For 16 crystals that contain oxygen, band gaps were calculated with optB88-vdW using CP2K 2026.2. The results are listed below. The calculations used structures previously relaxed with r2SCAN. Mean atomic mass is taken from the formula and is not an output of the calculations.

```
crystal	structure	band gap (eV)	mean atomic mass (u)
Na4WMoO8	F-43m	4.5	35.70
GaCuO2	R-3m	0.9	41.32
NbInO4	C2/m	3.5	45.29
NaReO4	I4_1/a	3.6	45.53
Mg3CuO4	Pm-3m	0.0	25.06
ZnCdO2	P3m1	0.0	52.45
Na3LiNb4O12	C2	3.8	31.98
Al2GaInO6	R3	3.3	33.45
SrTi2PbO6	P4/mmm	1.9	48.65
SrTiO3	I4/mcm	1.9	36.70
GeSnO4	P2/c	1.8	42.56
SrCuO2	P4/mmm	0.0	45.79
LaLuAl2O6	P4/mmm	3.2	46.38
HfO2	Pbca	4.0	70.16
Ta2O5	Pmmn	2.4	63.13
Ti3SbO2	P-3m1	0.0	49.56
```

The data show no consistent pattern between band gap and mean atomic mass.